### Calculated minimum direct gap and surface energy of films with (11-20) faces

Listed here are 10 films with (11-20) faces together with their minimum direct gap and surface energy, which were computed with PBEsol using FLEUR MaX-R8.1.

```
crystal         crystal structure    film  minimum direct gap (eV)  surface energy (J/m²)
BiSb(11-20)                   R3m  13.3 Å                    0.273                   0.43
InN(11-20)               wurtzite  10.6 Å                    0.434                   1.44
Mg4SiGe(11-20)               R-3m   9.0 Å                    0.444                   0.84
Sn2TeSe(11-20)               R-3m   8.6 Å                    0.599                   0.32
Ag2BrCl(11-20)               R-3m   7.9 Å                    0.974                   0.34
BaAg2S2(11-20)              P-3m1   8.6 Å                    1.103                   0.49
Sn2SeS(11-20)                R-3m   4.1 Å                    1.465                   0.21
NaBiS2(11-20)                R-3m   8.0 Å                    1.959                   0.45
LaH2F(11-20)               P6/mmm   4.1 Å                    3.052                   0.52
SrCaF4(11-20)                R-3m   5.9 Å                    5.546                   0.61
```

Among the entries, InN(11-20) has the highest surface energy at 1.44 J/m², while Sn2SeS(11-20) has the lowest, at 0.21 J/m². No evident connection between the minimum direct gap and the surface energy emerges from these data.